Shear modulus, elastic constant C12 and elastic constant C11 of crystals of three elements

Calculated shear modulus, elastic constant C12 and elastic constant C11 for 8 crystals of three elements. Method: PET-MAD-S 1.6+D3(BJ). Code: UPET.

```
crystal                shear modulus (GPa)  C12 (GPa)  C11 (GPa)
Sc2GaN3 (P-3m1)                      130.6      138.4      446.3
LaTeCl (P6_3mc)                       18.3       40.7       72.1
Cs7KF8 (Fm-3m)                        12.2       11.6       54.9
Zn2PI (R3m)                           20.1       33.4      102.7
ZrPtGe (half-Heusler)                 54.8      123.2      203.5
GeBiTe3 (P-31m)                       13.3       18.6       57.9
InGeTe3 (R-3)                         14.8       24.5       71.5
LiGaS2 (I-42d)                        24.0       32.6       69.0
```

For elastic constant C12, Sc2GaN3 is at the top with 138.4 GPa and Cs7KF8 at the bottom with 11.6 GPa. Crystals with a higher elastic constant C12 mostly have a higher elastic constant C11 too. Not without exceptions. Compare LaTeCl and Zn2PI. LaTeCl has the higher elastic constant C12, 40.7 GPa against 33.4 GPa. But its elastic constant C11 is lower, 72.1 GPa against 102.7 GPa.